Crystals of space group R-3m that contain nitrogen, calculated density, longitudinal speed of sound, transverse speed of sound and elastic constant C33

Calculated values (PET-OMat-S, UPET) of the density, longitudinal speed of sound, transverse speed of sound and elastic constant C33 are tabulated for 16 crystals of space group R-3m that contain nitrogen.

```
crystal    density (g/cm³)  longitudinal speed of sound (km/s)  transverse speed of sound (km/s)  C33 (GPa)
Hf3Mo2N5            11.949                                 5.7                              2.77      445.7
In2CN                7.823                                 5.5                              3.07      242.6
Zr3Mo2N5             7.887                                 6.8                              3.23      418.0
TiNb6N7              7.697                                 7.1                              3.26      324.2
ZrNb4N5              7.861                                 6.9                              3.30      311.8
Hf3RuN4             12.949                                 6.0                              3.42      421.6
ZnSiN2               5.735                                 7.5                              3.69      371.0
Ti3Mo2N5             6.883                                 8.0                              4.03      407.3
Zr2Hf2C3N            9.701                                 6.8                              4.14      439.1
Zr4HfC2N3            8.136                                 7.2                              4.26      398.5
Ti2PN                4.693                                 8.4                              4.69      313.4
Y2Sc3N5              4.966                                 8.4                              5.11      362.9
Sc6InN7              4.875                                 8.7                              5.19      385.4
Al4InN5              5.229                                 9.0                              5.45      508.2
YAl4N5               4.599                                 9.3                              5.52      522.0
ScAlN2               4.154                                 9.9                              5.82      468.2
```

A tendency is seen for the transverse speed of sound to be higher in crystals whose longitudinal speed of sound is higher. TiNb6N7 and Zr2Hf2C3N run against this. TiNb6N7 has the higher longitudinal speed of sound (7.1 km/s against 6.8 km/s), but its transverse speed of sound, 3.26 km/s, is lower than the 4.14 km/s of Zr2Hf2C3N. The longitudinal speed of sound falls step by step along Ti3Mo2N5 8.0 km/s, Zr3Mo2N5 6.8 km/s, Hf3Mo2N5 5.7 km/s, where only one element changes, down its group.